Crystals with the rock-salt structure: effective electron mass, longitudinal speed of sound, lattice parameter a and density from calculation

Using VASP 6.6.1, the effective electron mass, longitudinal speed of sound, lattice parameter a and density of the 13 crystals with the rock-salt structure collected in this table were computed with r2SCAN.

| crystal | electron mass (mₑ) | longitudinal speed of sound (km/s) | a (Å) | density (g/cm³) |
|---|---|---|---|---|
| AlN | 0.4 | 12.06 | 4.03 | 4.149 |
| PbTe | 0.2 | 3.15 | 6.52 | 8.009 |
| CaO | 0.6 | 8.23 | 4.81 | 3.354 |
| SrO | 0.5 | 5.91 | 5.17 | 4.982 |
| PbSe | 0.2 | 3.36 | 6.18 | 8.059 |
| LiI | 0.6 | 3.09 | 6.00 | 4.127 |
| SrSe | 0.4 | 4.36 | 6.28 | 4.469 |
| CaS | 0.4 | 6.80 | 5.70 | 2.586 |
| PbS | 0.2 | 3.74 | 5.97 | 7.451 |
| MgSe | 0.3 | 5.55 | 5.46 | 4.206 |
| GaN | 0.2 | 7.85 | 4.22 | 7.380 |
| CdS | 0.2 | 4.76 | 5.46 | 5.884 |
| CsF | 0.4 | 2.97 | 6.01 | 4.639 |

Moving to entries with a higher longitudinal speed of sound, one usually finds that the lattice parameter a is smaller. This does not hold for SrSe compared with LiI. With a higher longitudinal speed of sound, 4.36 km/s versus 3.09 km/s, SrSe nonetheless has a larger lattice parameter a, 6.28 Å versus 6.00 Å. Each step down the group in PbS 3.74 km/s, PbSe 3.36 km/s, PbTe 3.15 km/s is accompanied by a decrease in the longitudinal speed of sound. With 12.06 km/s, AlN shows the highest longitudinal speed of sound in the table, while the lowest longitudinal speed of sound, 2.97 km/s, belongs to CsF. A mean longitudinal speed of sound of 3.42 km/s is found for the 3 entries that contain lead, while the remaining entries give 6.16 km/s.